For 7 crystals that contain selenium, the band gap and density were calculated with PBE+D4, using VASP. The results are given in the following table. Unlike the other columns, the mean atomic mass was derived from the formula of each crystal rather than calculated.

```
crystal             band gap (eV)  density (g/cm³)  mean atomic mass (u)
In3Se (Cu3Au type)            0.0              6.8                105.86
As2Se (I4_1/amd)              0.0              6.0                 76.27
PtSe2 (CdI2 type)             0.0              9.9                117.67
InSe (P6_3/mmc)               0.3              5.4                 96.90
WSe2 (P6_3/mmc)               1.0              9.5                113.93
ZnSe (zinc blende)            1.3              5.3                 72.18
BeSe (zinc blende)            2.6              4.3                 43.99
```

In most cases, a higher density was accompanied by a smaller band gap. A comparison of WSe2 and As2Se gave a contrary result: WSe2 had a higher density (9.5 g/cm³, against 6.0 g/cm³ for As2Se), but its band gap was larger (1.0 eV, against 0.0 eV).